### Films that contain selenium compared by electron affinity, ionisation energy and band gap

Here we have 9 films that contain selenium. For each one, the electron affinity, ionisation energy and band gap were calculated with HSE06@PBE in GPAW 26.7.0. The atoms were not relaxed in these runs. That step had been done before, with r2SCAN.

| crystal | crystal structure | film | electron affinity (eV) | ionisation energy (eV) | band gap (eV) |
|---|---|---|---|---|---|
| CaSe(001) | rock salt | 5.9 Å | 1.83 | 5.486 | 3.659 |
| MgZnSeS(11-20) | P3m1 | 4.0 Å | 2.98 | 7.027 | 4.050 |
| MgSe(11-20) | wurtzite | 8.4 Å | 3.11 | 6.900 | 3.786 |
| BeSe(110) | zinc blende | 14.6 Å | 3.19 | 6.439 | 3.252 |
| Pb2TeSe(110) | P4mm | 12.7 Å | 3.56 | 4.783 | 1.223 |
| ZnHgSeS(11-20) | P3m1 | 4.1 Å | 3.63 | 6.656 | 3.028 |
| ZnCdSe2(11-20) | P3m1 | 6.2 Å | 3.68 | 6.468 | 2.785 |
| ZnSe(10-10) | wurtzite | 14.0 Å | 3.73 | 6.332 | 2.602 |
| MgHgSe2(11-20) | R3m | 8.6 Å | 4.19 | 6.362 | 2.173 |

- MgHgSe2(11-20) has the largest electron affinity here, 4.19 eV. CaSe(001) has the smallest, 1.83 eV.
- Put the band gap next to the electron affinity. Where the band gap is larger, the electron affinity is mostly smaller.
- Compare ZnCdSe2(11-20) with Pb2TeSe(110). The band gap is 2.785 eV for ZnCdSe2(11-20) and 1.223 eV for Pb2TeSe(110). The electron affinity is 3.68 eV for ZnCdSe2(11-20) and 3.56 eV for Pb2TeSe(110). So here the trend breaks, since the electron affinity of ZnCdSe2(11-20) is larger.